Table of effective hole mass and band gap for crystals that contain oxygen

We calculated the effective hole mass and band gap of 9 crystals that contain oxygen. The method was RPBE+D3. The program was GPAW. The results are collected in the table below. Keep in mind how the structures were prepared. They were relaxed earlier with PBEsol.

| crystal | hole mass (mₑ) | band gap (eV) |
|---|---|---|
| Ca2MgP2H4O10 (P-1) | 3.08 | 5.935 |
| Mg3CdO4 (Amm2) | 1.34 | 1.940 |
| MgO (rock salt) | 0.94 | 4.784 |
| Si2GeSnO8 (Cmm2) | 1.44 | 2.545 |
| Zn3CdO4 (Amm2) | 0.30 | 0.464 |
| MgZn2CdO4 (Amm2) | 0.57 | 0.865 |
| IClO (R-3) | 1.22 | 1.099 |
| Si3GeO8 (C2/m) | 1.29 | 3.968 |
| Mg2SiGeO6 (Cc) | 2.41 | 3.561 |

- The effective hole mass is largest for Ca2MgP2H4O10. Its value is 3.08 mₑ. The effective hole mass is smallest for Zn3CdO4. Its value is 0.30 mₑ.
- A pattern appears when we sort by band gap. As the band gap becomes larger, the effective hole mass mostly becomes larger. Some crystals may break the pattern.
- The trend has exceptions, and MgO and Mg3CdO4 are one example. MgO has a larger band gap than Mg3CdO4 (4.784 eV versus 1.940 eV). Still, the effective hole mass of MgO is smaller (0.94 mₑ versus 1.34 mₑ).
- Take the 3 crystals that contain cadmium. Their effective hole mass averages 0.74 mₑ. The other crystals average 1.73 mₑ.

Band gaps calculated with RPBE+D3 are usually smaller than measured ones.